## Table of lattice parameter c, volume per atom and band gap for crystals of space group R-3c

This table covers 10 crystals of space group R-3c. For each, it gives the lattice parameter c, volume per atom and band gap. We calculated them with AM05 in SIESTA.

| crystal | c (Å) | volume per atom (Å³) | band gap (eV) |
|---|---|---|---|
| Sc2Se3 | 18.4004 | 23.9 | 1.1 |
| Pd2PtBi3 | 16.7415 | 22.5 | 0.0 |
| SrNbO3 | 13.9159 | 13.0 | 0.0 |
| CaNbO3 | 13.5517 | 12.3 | 0.0 |
| LaNiO3 | 12.9545 | 11.0 | 0.0 |
| InBO3 | 15.4986 | 10.7 | 2.7 |
| Ti2O3 | 13.9055 | 10.2 | 0.0 |
| YAlO3 | 12.6422 | 10.1 | 5.0 |
| GaBO3 | 14.2116 | 8.7 | 3.9 |
| AlBO3 | 13.7122 | 8.0 | 5.7 |

There is an inverse trend between the volume per atom and the band gap. Crystals with a larger volume per atom mostly show a smaller band gap. Sc2Se3 and CaNbO3 break the pattern. The volume per atom is 23.9 Å³ for Sc2Se3 and 12.3 Å³ for CaNbO3. The band gap is 1.1 eV for Sc2Se3 and 0.0 eV for CaNbO3, so that of Sc2Se3 is larger. The smallest volume per atom belongs to AlBO3 (8.0 Å³). The largest belongs to Sc2Se3 (23.9 Å³). The volume per atom of Ti2O3 (10.2 Å³) is close to that of YAlO3 (10.1 Å³). The band gap is not. It is 0.0 eV for Ti2O3 and 5.0 eV for YAlO3.